Sheets that contain tin with their computed band gap and ionisation energy

This entry collects 12 sheets that contain tin. For each one, the band gap and ionisation energy were calculated with LDA, and the runs were done in VASP. Structures were relaxed with PBE+D3(BJ) first, and the properties were then calculated on those fixed structures with a different method.

```
crystal,form,band gap (eV),ionisation energy (eV)
Hf2TiSnS8,single layer,0.54,6.515
TiSn4S10,2 layers,0.49,6.611
ZrSn3Se8,2 layers,0.20,6.190
Pt2SnSe6,single layer,0.93,5.630
PtSnSe2S2,2 layers,0.68,5.905
HfSn2SeS5,2 layers,0.38,6.251
SnSe2,5 layers,0.39,6.023
ZrSn2S6,single layer,0.82,6.754
TiSn2S6,2 layers,0.35,6.532
PtSnSe4,single layer,0.71,5.635
HfSnS4,single layer,0.17,6.690
SnS2,5 layers,1.20,6.743
```

If you sort the entries by ionisation energy, the band gap does not follow any clear pattern. Among these crystals, 3 contain hafnium. Their mean band gap is 0.36 eV, while the rest have a mean band gap of 0.64 eV. The band gap spans a range from 0.17 eV for HfSnS4 up to 1.20 eV for SnS2, which mark the smallest and largest values in the set.